Here are 6 point defects in crystals that contain bromine, each with its maximum shift of a host atom, outward shift of the neighbours and defect formation energy. None of these numbers is measured. They come from PBEsol calculations that I ran in CP2K.

```
crystal     crystal structure                                      defect  max. shift of a host atom (Å)  mean outward shift of neighbours (Å)  defect formation energy (eV)
CsRbGe2Br6                 Pm  Ge vacancy (site 2 of 2), cell of 29 atoms                          1.750                                −0.232                          1.97
LiAlBr4                  Cmmm                Li vacancy, cell of 47 atoms                          0.149                                −0.069                          3.41
RbKIBr                 P4/mmm                 I vacancy, cell of 31 atoms                          0.103                                −0.057                          3.66
Bi2BrClO2                   –         Br vacancy, sheet, cell of 23 atoms                          0.059                                −0.003                          2.93
CsBr                rock salt                Br vacancy, cell of 31 atoms                          0.044                                 0.044                          4.19
K2AuBr4                P4/mmm                Au vacancy, cell of 27 atoms                          0.385                                 0.385                          0.36
```

If I sort the table by defect formation energy, the Br vacancy in CsBr comes out on top at 4.19 eV and the Au vacancy in K2AuBr4 at the bottom at 0.36 eV. I see a general tendency for the defect formation energy to be lower when the maximum shift of a host atom is larger. It is a tendency, not a law. The tendency does not hold for the Ge vacancy in CsRbGe2Br6 compared with the Au vacancy in K2AuBr4. Although the maximum shift of a host atom of the Ge vacancy in CsRbGe2Br6 is larger (1.750 Å against 0.385 Å), its defect formation energy, 1.97 eV, is higher than the 0.36 eV of the Au vacancy in K2AuBr4.